### Crystals that contain aluminium compared by volume per atom and density

For 6 crystals that contain aluminium, the volume per atom and density below were computed with PBEsol using the unnamed plane-wave code. The column of mean atomic mass is taken from the formula alone.

```
crystal	mean atomic mass (u)	volume per atom (Å³)	density (g/cm³)
ScAl (CsCl type)	36	18.7	3.19
Al3Cu (Cu3Au type)	36	14.7	4.07
Al3Cu (P4mm)	36	14.7	4.07
Hf6Al2O15 (P2)	59	11.1	8.88
Ti5Al11 (P4mm)	34	15.5	3.58
Ti3AlC (Pm-3m)	37	14.2	4.27
```

The volume per atom ranges from 11.1 Å³ for Hf6Al2O15 to 18.7 Å³ for ScAl.